### A table of formation energy, Poisson's ratio and Young's modulus for crystals that contain molybdenum

We calculated the formation energy, Poisson's ratio and Young's modulus of 10 crystals that contain molybdenum with SevenNet-0+D3(BJ), using SevenNet. The table shows the results.

| crystal | formation energy (eV/atom) | Poisson's ratio | Young's modulus (GPa) |
|---|---|---|---|
| WMoTe4 (Cm) | -0.251 | 0.3422 | 47 |
| Mo4Te3Se5 (Pm) | -0.583 | 0.3557 | 45 |
| Mo2TeSe3 (P-3m1) | -0.622 | 0.3592 | 50 |
| Mo4TeSe7 (Pm) | -0.690 | 0.3675 | 46 |
| Mo2TeSeS2 (Pm) | -0.770 | 0.3679 | 44 |
| WMoSe2S2 (P-6m2) | -0.838 | 0.3318 | 60 |
| Mo2TeS3 (Imm2) | -0.842 | 0.3695 | 46 |
| W2MoSe3S3 (Cm) | -0.846 | 0.3307 | 60 |
| WMo3Se2S6 (Imm2) | -0.948 | 0.2993 | 69 |
| WMo3S8 (Pmm2) | -1.034 | 0.3004 | 86 |

The formation energy ranges from -1.034 eV/atom for WMo3S8 to -0.251 eV/atom for WMoTe4. The Young's modulus and the formation energy tend to move in opposite directions: a higher Young's modulus usually goes with a lower formation energy. WMoTe4 goes against this tendency: its Young's modulus is higher than that of Mo2TeSeS2 (47 GPa against 44 GPa), yet its formation energy is higher (-0.251 eV/atom against -0.770 eV/atom).